## Calculated maximum atomic spin moment and formation energy of crystals that contain zinc

In this exercise we work with 7 crystals that contain zinc, whose maximum atomic spin moment and formation energy were computed at the PBE level in VASP. Keep in mind that the mean atomic mass follows from the formula alone.

```
crystal       structure  max. spin moment of an atom (μB)  mean atomic mass (u)  formation energy (eV/atom)
ZnFe12Co10B6      Fm-3m                              2.17                    48                       -0.16
La3Zn12Ni2Cu      P-62m                              0.00                    77                       -0.26
Li8ZnFeGe3          R3c                              2.59                    30                       -0.28
Lu6Zn15Ni8        Fm-3m                              0.00                    86                       -0.35
ZnFeCo4S8         F-43m                              2.81                    44                       -0.45
BaZnFeAs2          Pnma                              2.40                    82                       -0.53
Zn2Cr3AlS8         R-3m                              2.88                    41                       -0.83
```

Among the crystals, 4 contain iron. Their mean maximum atomic spin moment is 2.49 μB, while that of the others is 0.96 μB. If the rows are compared pairwise, the one with the larger maximum atomic spin moment usually has the lower mean atomic mass. Against the tendency, ZnFeCo4S8 combines a larger maximum atomic spin moment than Li8ZnFeGe3 (2.81 μB against 2.59 μB) with a mean atomic mass that is higher (44 u against 30 u).